For 11 films with (11-20) faces, the ionisation energy, mean nearest-neighbour distance and band gap were calculated with r2SCAN using the unnamed plane-wave code, and the results are given below.

| crystal | crystal structure | film | ionisation energy (eV) | mean nearest-neighbour distance (Å) | band gap (eV) |
|---|---|---|---|---|---|
| RbSbF6(11-20) | R-3 | 3.9 Å | 10.0 | 2.002 | 6.688 |
| LiTaO3(11-20) | R3c | 5.2 Å | 6.6 | 1.860 | 4.440 |
| Hf2CN4(11-20) | P-3m1 | 3.5 Å | 5.0 | 1.660 | 1.910 |
| Zn7Al7Sb2P5S7(11-20) | – | 13 Å, Sb at the surface | 5.7 | 2.313 | 1.907 |
| InP(11-20) | wurtzite | 6.3 Å | 5.7 | 2.527 | 1.562 |
| ScInN2(11-20) | P3m1 | 8.9 Å | 4.7 | 2.074 | 1.548 |
| AlInP2(11-20) | R3m | 9.9 Å | 5.6 | 2.411 | 1.388 |
| K4ZnP2(11-20) | R-3m | 8.5 Å | 2.8 | 2.761 | 0.619 |
| BaAgBi(11-20) | P6_3/mmc | 9.8 Å | 3.6 | 3.019 | 0.599 |
| ScGa3C3(11-20) | P-6m2 | 8.6 Å | 4.0 | 2.005 | 0.555 |
| InCuO2(11-20) | R-3m | 10.1 Å | 4.5 | 1.900 | 0.483 |

At the upper end of the range of ionisation energy lies RbSbF6(11-20) with 10.0 eV. At the lower end lies K4ZnP2(11-20) with 2.8 eV. Crystals with a higher ionisation energy tend to have a larger band gap as well. One deviation is found for InCuO2(11-20) and K4ZnP2(11-20). The ionisation energy is 4.5 eV for InCuO2(11-20) and 2.8 eV for K4ZnP2(11-20), while the band gap is 0.483 eV and 0.619 eV, so the band gap of InCuO2(11-20) is smaller despite its higher ionisation energy. A further exception is found for InP(11-20) and Hf2CN4(11-20): the ionisation energy of InP(11-20) is higher (5.7 eV against 5.0 eV), yet its band gap is smaller (1.562 eV against 1.910 eV).